**Crystals that contain indium: density, mean nearest-neighbour distance and formation energy**

Below, 17 crystals that contain indium are compared by their density, mean nearest-neighbour distance and formation energy. Every entry is a calculated result, obtained with r2SCAN in VASP 6.6.1.

| crystal | density (g/cm³) | mean nearest-neighbour distance (Å) | formation energy (eV/atom) |
|---|---|---|---|
| CsInCl2 (Cmcm) | 3.707 | 3.141 | −1.544 |
| Al4In3As6N (R3m) | 4.659 | 2.416 | −0.348 |
| InI (rock salt) | 4.729 | 3.488 | −0.624 |
| CuInS2 (I-42d) | 4.748 | 2.356 | −0.648 |
| Ga3InAs2P2 (Cm) | 4.882 | 2.404 | −0.447 |
| AlIn4As3P2 (Cm) | 4.914 | 2.520 | −0.429 |
| In5Sb2As2P (R3m) | 5.427 | 2.671 | −0.290 |
| In2Ag2Te3S (C2) | 5.687 | 2.632 | −0.412 |
| AlIn2AsN4 (I-4) | 5.688 | 2.002 | −0.111 |
| GaIn2B3Sb6 (P3m1) | 5.875 | 2.437 | 0.322 |
| NaIn3 (Cu3Au type) | 6.089 | 3.284 | −0.159 |
| GaIn3As4 (Pm-3m) | 6.718 | 2.804 | −0.098 |
| In2AuSb3 (P-3m1) | 8.216 | 2.907 | −0.053 |
| In3Pd2 (P-3m1) | 9.235 | 2.757 | −0.551 |
| In12FeOs3 (Amm2) | 9.319 | 2.651 | −0.023 |
| InAuPd6 (P4/mmm) | 12.490 | 2.808 | −0.277 |
| InCuAu2 (Pmmm) | 13.949 | 2.849 | −0.099 |

Where the formation energy is higher, the density is mostly higher too. The tendency does not hold for GaIn2B3Sb6 and InAuPd6: GaIn2B3Sb6 has the higher formation energy, 0.322 eV/atom against −0.277 eV/atom, but a lower density, 5.875 g/cm³ against 12.490 g/cm³. The tendency is broken once more by In5Sb2As2P in comparison with In3Pd2. Of the two, In5Sb2As2P shows the higher formation energy, −0.290 eV/atom as opposed to −0.551 eV/atom. Its density of 5.427 g/cm³ is lower than that of In3Pd2, which is 9.235 g/cm³. The formation energy hardly separates GaIn3As4 (−0.098 eV/atom) from InCuAu2 (−0.099 eV/atom). The density does, with 6.718 g/cm³ against 13.949 g/cm³.